Calculated defect formation energy and maximum shift of a host atom of hydrogen interstitials in crystals that contain cobalt

All the values in the table below come from calculations, not measurements: PET-OMat-S in UPET was used to work out the defect formation energy and maximum shift of a host atom of 9 hydrogen interstitials in crystals that contain cobalt.

| crystal | crystal structure | defect | defect formation energy (eV) | max. shift of a host atom (Å) |
|---|---|---|---|---|
| Co2NiSi6 | P-3m1 | H interstitial, cell of 37 atoms | 1.0 | 0.14 |
| Co3NiSi8 | Cmmm | H interstitial, cell of 25 atoms | 1.0 | 0.15 |
| CoTe2 | Pnnm | H interstitial, cell of 25 atoms | 0.9 | 0.12 |
| HfCo2Si2 | I4/mmm | H interstitial, cell of 26 atoms | 0.6 | 0.08 |
| TiCoSb | half-Heusler | H interstitial, cell of 25 atoms | 0.6 | 0.12 |
| HfCo2 | cubic Laves | H interstitial, cell of 25 atoms | 0.2 | 0.10 |
| Co | fcc | H interstitial, cell of 28 atoms | 0.1 | 0.04 |
| ScCo2 | cubic Laves | H interstitial, cell of 25 atoms | 0.1 | 0.09 |
| Al2Co | CdI2 type | H interstitial, cell of 28 atoms | 0.1 | 0.04 |

Among the crystals in the table, 3 contain silicon. Their mean maximum shift of a host atom is 0.12 Å, whereas the mean for the others is 0.08 Å. Broadly speaking, where the maximum shift of a host atom is larger, the defect formation energy is higher as well. Compare the H interstitial in HfCo2 with the H interstitial in HfCo2Si2. Although the H interstitial in HfCo2 has the larger maximum shift of a host atom of the two (0.10 Å and 0.08 Å), its defect formation energy of 0.2 eV is lower than the 0.6 eV of the H interstitial in HfCo2Si2.